**Table of maximum zone-centre phonon frequency without LO shift and mean nearest-neighbour distance for crystals that contain zinc**

Calculated values of maximum zone-centre phonon frequency without LO shift and mean nearest-neighbour distance are tabulated for 9 crystals that contain zinc. The method is optB86b-vdW and the program VASP.

| crystal | max. phonon at Γ, no LO shift (cm⁻¹) | mean nearest-neighbour distance (Å) |
|---|---|---|
| LiZn | 339.2 | 2.6584 |
| ZnFe | 265.5 | 2.5100 |
| MnZn | 244.8 | 2.5644 |
| ZnNi | 240.5 | 2.4842 |
| ZrZn | 176.9 | 2.8699 |
| HfZn | 164.9 | 2.8353 |
| ZnAg | 152.1 | 2.7283 |
| YZn | 145.3 | 3.0685 |
| ZnAu | 136.8 | 2.7365 |

The maximum zone-centre phonon frequency without LO shift tends to fall as the mean nearest-neighbour distance rises. Compare LiZn with ZnNi: the mean nearest-neighbour distance is 2.6584 Å and 2.4842 Å respectively, so LiZn has the larger mean nearest-neighbour distance, yet its maximum zone-centre phonon frequency without LO shift is higher (339.2 cm⁻¹ against 240.5 cm⁻¹).

ZrZn and ZnAg are a further exception. ZrZn has the larger mean nearest-neighbour distance (2.8699 Å against 2.7283 Å), yet its maximum zone-centre phonon frequency without LO shift of 176.9 cm⁻¹ is higher than that of ZnAg, which is 152.1 cm⁻¹. The extremes of mean nearest-neighbour distance are YZn with 3.0685 Å and ZnNi with 2.4842 Å.